**Calculated density of states near the Fermi level and defect formation energy of silicon vacancies**

We report calculated density of states near the Fermi level and defect formation energy for 12 silicon vacancies. Calculations used PBEsol in VASP.

```
crystal     crystal structure                                                      defect  DOS within 0.4 eV of the Fermi level (states/eV per atom)  defect formation energy (eV)
Sc5Si3               P6_3/mcm                                Si vacancy, cell of 31 atoms                                                        0.8                          1.00
CoNiSi2                Pmc2_1  Si vacancy (next to 4 Co, 2 Ni and 2 Si), cell of 31 atoms                                                        0.4                          3.44
W2Si3Ge                  Cmmm   Si vacancy (next to 2 Ge, 3 Si and 5 W), cell of 23 atoms                                                        0.3                          2.48
CaSi2               CdI2 type                                Si vacancy, cell of 26 atoms                                                        0.3                          0.46
WMoSi4                   Cmme   Si vacancy (next to 1 Mo, 5 Si and 4 W), cell of 35 atoms                                                        0.3                          3.15
CdSiAs2                   R3m                                Si vacancy, cell of 27 atoms                                                        0.3                         -0.29
CoNiSi4                  C2/m                  Si vacancy (site 2 of 4), cell of 35 atoms                                                        0.3                          2.42
SiGe7                      R3                                Si vacancy, cell of 31 atoms                                                        0.2                          1.83
Si4GeSn2C5                 Cm                  Si vacancy (site 4 of 4), cell of 23 atoms                                                        0.2                          5.47
Si5C3                      Pm                  Si vacancy (site 2 of 5), cell of 31 atoms                                                        0.2                          3.31
Si4Ge3Sn                 P3m1        Si vacancy (next to 3 Ge and 1 Si), cell of 31 atoms                                                        0.2                          2.46
Si3C                     P3m1                  Si vacancy (next to 1 C), cell of 35 atoms                                                        0.2                         -0.70
```

The defect formation energy of the Si vacancy in Si4GeSn2C5, 5.47 eV, is the maximum of the set. The minimum, -0.70 eV, belongs to the Si vacancy in Si3C. Defect formation energy varies independently of density of states near the Fermi level across the listed crystals, as far as the table shows.

Defects are treated in the neutral charge state. Formation energies are given relative to the pure elements as reservoirs.